Calculations with PET-OMAD-S in UPET provided the lattice parameter a, maximum zone-centre phonon frequency without LO shift and minimum optical phonon frequency of the 14 crystals with the cubic perovskite structure in the table.

```
crystal   a (Å)  max. phonon at Γ, no LO shift (cm⁻¹)  min. optical phonon at Γ (cm⁻¹)
SiPbO3   3.7073                                 538.2                           133.86
LaAlO3   3.7938                                 650.3                           111.38
KNbH3    3.9379                                1358.4                            40.36
MgTlH3   3.9745                                1169.1                            87.22
MoPbO3   3.9772                                 560.4                            31.64
KTaO3    3.9851                                 524.9                           107.50
KMgF3    3.9915                                 468.9                           139.43
CaSnO3   4.0195                                 738.7                          -143.41
SrZrO3   4.1278                                 555.9                           -83.55
RbBiO3   4.2519                                 494.2                           103.27
BaPbO3   4.2958                                 556.2                            26.35
CsPbF3   4.8151                                 181.0                           -53.32
KMgCl3   4.9393                                 292.2                            53.55
KCdCl3   5.1564                                 255.3                           -29.26
```

The largest lattice parameter a in the table is found for KCdCl3, with 5.1564 Å. The smallest lattice parameter a is that of SiPbO3, with 3.7073 Å. The lattice parameter a tends to decrease as the maximum zone-centre phonon frequency without LO shift increases: crystals whose maximum zone-centre phonon frequency without LO shift is higher mostly have a smaller lattice parameter a. Compared with SiPbO3, CaSnO3 has a higher maximum zone-centre phonon frequency without LO shift (738.7 cm⁻¹ against 538.2 cm⁻¹) and nevertheless a larger lattice parameter a (4.0195 Å against 3.7073 Å). Likewise, the maximum zone-centre phonon frequency without LO shift of BaPbO3 (556.2 cm⁻¹) is higher than that of KMgF3 (468.9 cm⁻¹), while the lattice parameter a of BaPbO3 (4.2958 Å) is larger than that of KMgF3 (3.9915 Å). For the 8 crystals that contain oxygen, the mean lattice parameter a is 4.0198 Å. For the remaining crystals it is 4.4691 Å.

In this table, a negative frequency represents an imaginary frequency, which shows that the structure is not stable in this configuration.